The table lists minimum direct gaps for 9 crystals with the zinc-blende structure, calculated with G0W0@PBEsol in VASP. All structures had been relaxed with PBE before these calculations. Unlike the other quantities, the mean atomic mass requires no calculation beyond the formula.

```
crystal,mean atomic mass (u),minimum direct gap (eV)
CuI,95.22,1.907
CuBr,71.72,1.187
SnC,65.36,1.085
AlAs,50.95,2.659
CuCl,49.50,1.403
BAs,42.87,4.080
GaN,41.87,2.621
LiCl,21.20,8.664
BP,20.89,4.289
```

The table shows a tendency for the mean atomic mass to be lower in crystals whose minimum direct gap is larger. The tendency does not hold in every case. Compare CuI and SnC: the former has the larger minimum direct gap (1.907 eV against 1.085 eV), but its mean atomic mass is higher (95.22 u against 65.36 u).